The table below lists the defect formation energy and maximum shift of a host atom of 7 point defects in crystals that contain lanthanum, all calculated with PET-OMat-S in UPET.

```
crystal,crystal structure,defect,defect formation energy (eV),max. shift of a host atom (Å)
LaB4C2,P4/mmm,"B-on-C antisite, cell of 28 atoms",-2.250,0.1
LaCl3,P6_3/m,"Cl vacancy, cell of 23 atoms",-0.200,0.3
LaInCu2,Heusler,"In-on-La antisite, cell of 32 atoms",1.111,0.8
La5Sb3,P6_3/mcm,"La vacancy (5-fold site), cell of 31 atoms",1.982,0.1
LaScO3,Pnma,"La-on-Sc antisite, cell of 40 atoms",2.166,0.2
LaSb,rock salt,"Sb interstitial, cell of 33 atoms",4.751,0.3
LaIn2N3,P-3m1,"La vacancy, cell of 23 atoms",6.377,0.1
```

Set side by side, the defect formation energies and maximum shifts of a host atom in the table do not follow each other in any obvious way. Looking at defect formation energy alone, the La vacancy in LaIn2N3 leads with 6.377 eV, and the B-on-C antisite in LaB4C2 trails with -2.250 eV. Only neutral defects are considered, and the energies count atoms as exchanged with the pure elements.